### A comparison of lattice parameter a and density across crystals of space group F-43m that contain oxygen

The table below lists the lattice parameter a and density of 10 crystals of space group F-43m that contain oxygen, as calculated with PET-MAD-S 1.6 in UPET. Of the quantities listed, only the mean atomic mass is independent of the calculations, since it is fixed by the formula.

| crystal | mean atomic mass (u) | a (Å) | density (g/cm³) |
|---|---|---|---|
| K2GaBO4 | 27.84 | 7.538 | 3.453 |
| HfMoPbO6 | 64.18 | 7.956 | 7.618 |
| BaSrHfTiO6 | 54.73 | 8.095 | 6.853 |
| SrCaZrNbO6 | 40.78 | 8.148 | 5.007 |
| Zn4SO7 | 33.80 | 8.193 | 4.898 |
| Zn4SeO7 | 37.71 | 8.386 | 5.095 |
| CsLiMoO4 | 42.83 | 8.391 | 3.370 |
| CaSO4 | 22.69 | 8.474 | 1.486 |
| K2ZrZnO4 | 37.35 | 8.864 | 2.849 |
| HfSnO4 | 60.20 | 8.892 | 3.412 |

As a rule, though with some exceptions, the crystals with a larger lattice parameter a are those with a lower density. Zn4SeO7 departs from this tendency. Its lattice parameter a is larger than that of K2GaBO4 (8.386 Å against 7.538 Å), yet its density is higher (5.095 g/cm³ against 3.453 g/cm³). Another such case is that of HfSnO4 and CaSO4. The lattice parameter a of HfSnO4, 8.892 Å, is larger than that of CaSO4, 8.474 Å, whereas the density of HfSnO4 (3.412 g/cm³) is higher than that of CaSO4 (1.486 g/cm³). At the extremes of the table are HfSnO4, whose lattice parameter a of 8.892 Å is the largest lattice parameter a listed, and K2GaBO4, whose lattice parameter a of 7.538 Å is the smallest lattice parameter a.